### Crystals that contain scandium and their calculated minimum direct gap, effective electron mass, mean nearest-neighbour distance and formation energy

The table lists the minimum direct gap, effective electron mass, mean nearest-neighbour distance and formation energy of 10 crystals that contain scandium. All values were calculated with PBEsol in VASP.

```
crystal            minimum direct gap (eV)  electron mass (mₑ)  mean nearest-neighbour distance (Å)  formation energy (eV/atom)
ScGeSe2I (I-4m2)                       0.9                0.21                                2.667                       -0.79
Sc2Ga2InN5 (R-3m)                      2.2                0.43                                2.186                       -0.83
ScInN2 (Pmc2_1)                        2.2                0.35                                2.107                       -0.89
YSc2Ga3N6 (Pm)                         1.2                0.34                                2.119                       -1.03
LuScInN3 (I4mm)                        0.4                0.23                                2.266                       -1.26
Y3ScAl2N6 (Pmmm)                       0.4                0.20                                2.274                       -1.42
Sc2GaBiO6 (Cm)                         2.4                1.15                                2.039                       -2.54
ScInO3 (R3c)                           2.8                0.39                                2.074                       -2.62
LaSc2InO6 (R3)                         3.2                0.55                                2.120                       -2.99
La2YScO6 (P4/mmm)                      1.8                0.78                                2.212                       -3.25
```

The mean nearest-neighbour distance ranges from 2.039 Å for Sc2GaBiO6 to 2.667 Å for ScGeSe2I. Crystals with a larger mean nearest-neighbour distance tend to have a smaller minimum direct gap. Sc2Ga2InN5 runs against this tendency when compared with YSc2Ga3N6. Its mean nearest-neighbour distance is larger, with 2.186 Å as opposed to 2.119 Å. Its minimum direct gap, however, is larger, with 2.2 eV as opposed to 1.2 eV. YSc2Ga3N6 and LaSc2InO6 have nearly the same mean nearest-neighbour distance, 2.119 Å and 2.120 Å. Their minimum direct gaps differ clearly, at 1.2 eV and 3.2 eV.